### Maximum zone-centre phonon frequency without LO shift, electronic permittivity, mean nearest-neighbour distance and static permittivity of crystals that contain tellurium

In this experiment 6 crystals that contain tellurium were calculated with PBEsol in VASP 6.6.1, and their maximum zone-centre phonon frequency without LO shift, electronic permittivity, mean nearest-neighbour distance and static permittivity are set out below.

| crystal | max. phonon at Γ, no LO shift (cm⁻¹) | electronic relative permittivity | mean nearest-neighbour distance (Å) | static relative permittivity |
|---|---|---|---|---|
| Sr2CaTe3 (P-3m1) | 198.4 | 6.455 | 3.2367 | 11.86 |
| Mg2Cd2Te3Se (Fmm2) | 271.1 | 6.785 | 2.6786 | 9.48 |
| Mg4Te2SeS (P-42m) | 306.8 | 5.138 | 2.5732 | 7.68 |
| Mg4Te3S (Cm) | 308.8 | 5.382 | 2.6212 | 8.11 |
| Li2Ga2TeSe3 (C2) | 346.0 | 6.487 | 2.4671 | 9.24 |
| CsPTeH2O3 (Cm) | 2421.5 | 3.314 | 1.5994 | 6.39 |

No crystal in the table exceeds Sr2CaTe3 in mean nearest-neighbour distance (3.2367 Å), and none falls below CsPTeH2O3 (1.5994 Å). The maximum zone-centre phonon frequency without LO shift and the mean nearest-neighbour distance broadly run against each other: crystals whose maximum zone-centre phonon frequency without LO shift is higher mostly have a smaller mean nearest-neighbour distance. The tendency fails for Mg4Te3S relative to Mg4Te2SeS: the maximum zone-centre phonon frequency without LO shift is higher for Mg4Te3S (308.8 cm⁻¹, as against 306.8 cm⁻¹), whereas the mean nearest-neighbour distance is larger (2.6212 Å, as against 2.5732 Å).